A table of densities of states near the Fermi level for crystals that contain chlorine

Here we look at 6 crystals that contain chlorine. Their densities of states near the Fermi level, given in the table, come from calculations with LDA carried out in GPAW. Before these calculations, the structures were relaxed with r2SCAN+rVV10, a different method. The mean atomic mass is fixed by the formula, so it is not among the calculated results. Whether every crystal in the list can be made is not something these calculations reveal, and some of them exist only on paper.

| crystal | structure | mean atomic mass (u) | DOS within 0.2 eV of the Fermi level (states/eV per atom) |
|---|---|---|---|
| BaPbAsCl | Pmm2 | 113.7 | 0.325 |
| BaPbNCl | Pmm2 | 98.5 | 0.277 |
| NbIn3P2Cl2 | Fmm2 | 71.3 | 0.121 |
| SCl6 | Im-3m | 35.0 | 0.962 |
| ReCl6 | R-3 | 57.0 | 0.847 |
| FeCoPCl | Pmm2 | 45.3 | 0.643 |

There is a general tendency for the density of states near the Fermi level to be lower in crystals whose mean atomic mass is higher, even if not every pair follows it. One exception is BaPbAsCl compared with NbIn3P2Cl2. Its mean atomic mass of 113.7 u exceeds the 71.3 u of NbIn3P2Cl2, while its density of states near the Fermi level of 0.325 states/eV per atom is higher than the 0.121 states/eV per atom of NbIn3P2Cl2. The density of states near the Fermi level is highest for SCl6, at 0.962 states/eV per atom, and lowest for NbIn3P2Cl2, at 0.121 states/eV per atom.